Overview of the calculated band gaps of crystals of space group I-4

The table collects the calculated band gaps of 10 crystals of space group I-4, obtained with PBE as implemented in VASP. The crystal structures had previously been relaxed with PBEsol. It should be kept in mind that the mean atomic mass follows from the formula and is not a calculated result.

```
crystal     band gap (eV)  mean atomic mass (u)
AlAsO4              4.356                    28
LiZnPO4             4.296                    24
SrCaTiPbO6          1.827                    48
ZnGa2Se4            1.504                    74
Zr2HfSnS8           0.917                    61
YTlGe2N4            0.836                    62
ZrHf2TiS8           0.685                    63
VAlSe4              0.290                    66
MgAg2GeTe4          0.287                   103
TlGe2SbN4           0.000                    66
```

In most cases, the band gap is smaller where the mean atomic mass is higher. An exception to this tendency is provided by ZnGa2Se4 and ZrHf2TiS8: ZnGa2Se4 has the higher mean atomic mass of the two (74 u against 63 u), yet its band gap (1.504 eV) is larger than that of ZrHf2TiS8 (0.685 eV). The band gap is largest for AlAsO4 (4.356 eV) and smallest for TlGe2SbN4 (0.000 eV).

These calculations leave open whether every crystal listed can actually be prepared. Some of them exist only on paper.